We worked through 10 films with (110) faces that contain oxygen in VASP 6.6.1, computing the ionisation energy, electron affinity and band gap of each with LDA, and the results went into the table below. All the crystal structures had been relaxed beforehand with r2SCAN, and those were the structures the calculations used.

| crystal | crystal structure | film | ionisation energy (eV) | electron affinity (eV) | band gap (eV) |
|---|---|---|---|---|---|
| BSbO4(110) | I4_1/amd | 6.7 Å | 8.3 | 6.863 | 1.482 |
| HfSnO4(110) | I4_1md | 9.7 Å | 8.1 | 5.793 | 2.340 |
| TaAlO4(110) | I4_1md | 4.6 Å | 8.3 | 4.453 | 3.817 |
| SiGeO4(110) | C222_1 | 15.0 Å | 8.5 | 4.332 | 4.191 |
| NbBiO4(110) | Cmc2_1 | 3.8 Å | 7.2 | 4.316 | 2.868 |
| Ba2MgSO6(110) | Fm-3m | 11.0 Å | 5.3 | 4.093 | 1.165 |
| HfSiO4(110) | I4_1/amd | 9.3 Å | 8.2 | 3.825 | 4.367 |
| MgZnO2(110) | P4/mmm | 8.5 Å | 4.9 | 3.583 | 1.276 |
| ThSiO4(110) | I4_1/amd | 7.6 Å | 7.3 | 3.278 | 3.996 |
| Li2VO2F(110) | C2/m | 7.9 Å | 3.5 | 3.060 | 0.441 |

The largest electron affinity in the table belonged to BSbO4(110) (6.863 eV), and the smallest electron affinity belonged to Li2VO2F(110) (3.060 eV). When we lined up electron affinity against ionisation energy, the crystals with a larger electron affinity mostly had a higher ionisation energy too, though not in every case. Take HfSnO4(110) and SiGeO4(110). HfSnO4(110) had a larger electron affinity (5.793 eV vs. 4.332 eV) but a lower ionisation energy (8.1 eV vs. 8.5 eV), which went against the trend.